Crystals of the CdI2 type compared by densities

Below are densities of 11 crystals of the CdI2 type. None of the values is measured. They were computed in VASP 6.6.1 with PBE+D3(BJ). The mean atomic mass column needs no calculation. The formula alone fixes it.

```
crystal	density (g/cm³)	mean atomic mass (u)
HfTe2	8.41	144.56
Ta2N	15.69	125.30
Ta2C	15.20	124.64
PdTe2	8.42	120.54
MoTe2	7.97	117.05
GeI2	5.15	108.81
WS2	7.88	82.65
BaSi2	4.34	64.50
ZrS2	3.94	51.78
Mg2C	2.08	20.21
SiC2	2.52	17.37
```

For density, Ta2N leads with 15.69 g/cm³. Mg2C comes last with 2.08 g/cm³. The trend is positive. A higher density usually comes with a higher mean atomic mass. Not every pair fits. For Ta2C, the density is 15.20 g/cm³, higher than the 8.41 g/cm³ of HfTe2. Its mean atomic mass of 124.64 u is lower than the 144.56 u of HfTe2. The atoms of HfTe2 are heavier on average. Still, HfTe2 is the less dense of the two. Its atoms take up more room: 28.5 Å³ per atom against 13.6 Å³ for Ta2C. Density is mean atomic mass over volume per atom. The larger volume therefore explains the result.